## Table of electron mean free path at 300 K, basal-plane phonon-limited resistivity at 300 K and volume per atom for crystals of space group P6/mmm

In the following table, 11 crystals of space group P6/mmm are compared by their electron mean free path at 300 K, basal-plane phonon-limited resistivity at 300 K and volume per atom, as calculated with r2SCAN in the unnamed plane-wave code. Values of the mean atomic mass come from the chemical formula alone and are not outputs of the calculations.

| crystal | mean atomic mass (u) | electron mean free path at 300 K (nm) | basal-plane phonon-limited resistivity at 300 K (μΩ cm) | volume per atom (Å³) |
|---|---|---|---|---|
| VB2 | 24.19 | 9.43 | 9 | 7.753 |
| NbB2 | 38.18 | 6.68 | 10 | 9.232 |
| TiCu2 | 58.32 | 4.38 | 28 | 12.985 |
| Nb4Al3 | 64.65 | 2.39 | 74 | 16.763 |
| TaB2 | 67.52 | 5.58 | 12 | 9.115 |
| LaRh3B2 | 78.21 | 4.44 | 71 | 13.651 |
| SrGa2Ag3 | 91.78 | 4.73 | 41 | 20.853 |
| In2Ni3Au | 100.45 | 8.53 | 16 | 16.603 |
| Ta4Al3 | 114.96 | 2.68 | 59 | 16.548 |
| CsAu2 | 175.62 | 18.98 | 10 | 33.220 |
| BaAu5 | 187.03 | 5.16 | 46 | 22.249 |

Values of the basal-plane phonon-limited resistivity at 300 K extend from 74 μΩ cm in the case of Nb4Al3 to 9 μΩ cm in the case of VB2. In most cases, a crystal with a higher basal-plane phonon-limited resistivity at 300 K than another has the shorter electron mean free path at 300 K of the two.

Against this tendency, the electron mean free path at 300 K of BaAu5 is longer than that of TiCu2, 5.16 nm as opposed to 4.38 nm, even though BaAu5 has the higher basal-plane phonon-limited resistivity at 300 K of the two (46 μΩ cm as opposed to 28 μΩ cm). In the series VB2 9 μΩ cm, NbB2 10 μΩ cm, TaB2 12 μΩ cm, where one element is replaced by the next one down in the same group, the basal-plane phonon-limited resistivity at 300 K rises at each step.